### Computed minimum direct gap and mean nearest-neighbour distance across sheets that contain bismuth

The following table gathers 12 sheets that contain bismuth, together with their minimum direct gap and mean nearest-neighbour distance as calculated at the PBE+D3(BJ) level in SIESTA 5.4.2.

| crystal | form | minimum direct gap (eV) | mean nearest-neighbour distance (Å) |
|---|---|---|---|
| BiSbS3 | single layer | 1.30 | 2.714 |
| Bi3SbS6 | single layer | 1.28 | 2.759 |
| ZnBi2Se4 | 2 layers | 0.60 | 2.798 |
| BiSbSe3 | single layer | 1.18 | 2.888 |
| Bi3SbSe6 | single layer | 1.23 | 2.888 |
| BiSbTeSe2 | single layer | 1.26 | 2.933 |
| BiAsTe2Se | single layer | 0.98 | 2.943 |
| BiSbTe2S | parallel, Te over Te | 0.50 | 2.955 |
| Bi2Te2S | single layer | 1.30 | 3.028 |
| BiSbTe2Se | single layer | 1.15 | 3.038 |
| BiSb3Te6 | single layer | 0.98 | 3.045 |
| BiSbI6 | 3 layers | 2.20 | 3.063 |

A plot of the minimum direct gap against the mean nearest-neighbour distance would show the points scattered without a clear trend.